**Crystals that contain indium: band gaps**

For 14 crystals that contain indium we calculated the band gaps with r2SCAN+rVV10, using the unnamed plane-wave code, and collected the results in the table below. Unlike the other columns, the mean atomic mass does not come from the calculations but from the formula of each crystal.

```
crystal,mean atomic mass (u),band gap (eV)
InF3 (R-3c),43,5.1
In2O3 (corundum),56,1.8
CdIn2O4 (Fd-3m),58,1.6
CuInS2 (chalcopyrite),61,0.4
InP (zinc blende),73,1.1
In2Se3 (P6_1),93,1.5
In2Se3 (P-3m1),93,0.3
LiInTe2 (chalcopyrite),94,1.9
InAs (zinc blende),95,0.1
InSe (C2/m),97,1.4
InSe (P-6m2),97,0.8
InSe (P6_3/mmc),97,0.8
In3Se (Cu3Au type),106,0.0
InSb (Fm-3m),118,0.0
```

As a rule, the mean atomic mass is lower where the band gap is larger. This is a tendency, not a strict law. InSe (C2/m) and In2Se3 (P-3m1) go against this tendency. InSe (C2/m) has the larger band gap of the two (1.4 eV against 0.3 eV), yet its mean atomic mass (97 u) is higher than that of In2Se3 (P-3m1) (93 u).